The unnamed code was used with r2SCAN to calculate the density, mean nearest-neighbour distance and formation energy of the 12 crystals of space group F-43m that contain selenium tabulated below. Please note that the mean atomic mass is fixed by the formula alone and is not one of the calculated quantities.

| crystal | density (g/cm³) | mean nearest-neighbour distance (Å) | formation energy (eV/atom) | mean atomic mass (u) |
|---|---|---|---|---|
| Ta4InTe4Se4 | 8.042 | 2.608 | -0.66 | 128 |
| Ta4GaTe4Se4 | 8.171 | 2.559 | -0.69 | 125 |
| Ta4FeTe4Se4 | 8.156 | 2.549 | -0.58 | 124 |
| Ta4AlTe4Se4 | 7.927 | 2.557 | -0.71 | 121 |
| In5AuSe8 | 6.300 | 2.644 | -0.60 | 100 |
| In5CuSe8 | 5.898 | 2.596 | -0.64 | 91 |
| Ga5CuSe8 | 5.713 | 2.463 | -0.53 | 75 |
| LiInCo4Se8 | 6.008 | 2.418 | -0.50 | 71 |
| LiAlNi4Se8 | 5.610 | 2.396 | -0.48 | 64 |
| Cu8Se3O | 5.156 | 2.074 | 0.02 | 63 |
| Al5CuSe8 | 4.707 | 2.439 | -0.91 | 59 |
| Cu8SeO3 | 5.800 | 1.888 | -0.25 | 53 |

In most cases, the entries with a higher mean atomic mass are also those with a larger mean nearest-neighbour distance. Ta4GaTe4Se4 and In5AuSe8 go against this tendency. The mean atomic mass of Ta4GaTe4Se4 is higher (125 u compared with 100 u), but its mean nearest-neighbour distance, at 2.559 Å, is smaller than the 2.644 Å of In5AuSe8. Ta4FeTe4Se4 and In5CuSe8 also run against the trend. At 124 u, the mean atomic mass of Ta4FeTe4Se4 is higher than that of In5CuSe8, which is 91 u. Even so, Ta4FeTe4Se4 has the smaller mean nearest-neighbour distance: 2.549 Å, compared with 2.596 Å for In5CuSe8. The series Al5CuSe8 2.439 Å, Ga5CuSe8 2.463 Å, In5CuSe8 2.596 Å replaces one element by the next member of its group each time, and the mean nearest-neighbour distance increases throughout.